# Summary of minimum direct gap, bulk modulus and lattice parameter a across crystals of space group F-43m that contain oxygen

This table holds minimum direct gap, bulk modulus and lattice parameter a of 6 crystals of space group F-43m that contain oxygen, each computed with AM05 using SIESTA 5.4.2.

| crystal | minimum direct gap (eV) | bulk modulus (GPa) | a (Å) |
|---|---|---|---|
| RbIO4 | 1.98 | 9 | 8.4677 |
| CsLiCrO4 | 3.05 | 35 | 8.1313 |
| SiCO4 | 6.16 | 172 | 6.8867 |
| CsLiMoO4 | 4.55 | 36 | 8.4349 |
| CsLiWO4 | 4.76 | 38 | 8.4445 |
| TiSiO4 | 4.35 | 115 | 7.9213 |

Crystals with a higher bulk modulus mostly have a smaller lattice parameter a. Not every pair follows this. For CsLiWO4 the bulk modulus is 38 GPa, for CsLiCrO4 it is 35 GPa, yet the lattice parameter a of CsLiWO4, at 8.4445 Å, is larger than the 8.1313 Å of CsLiCrO4.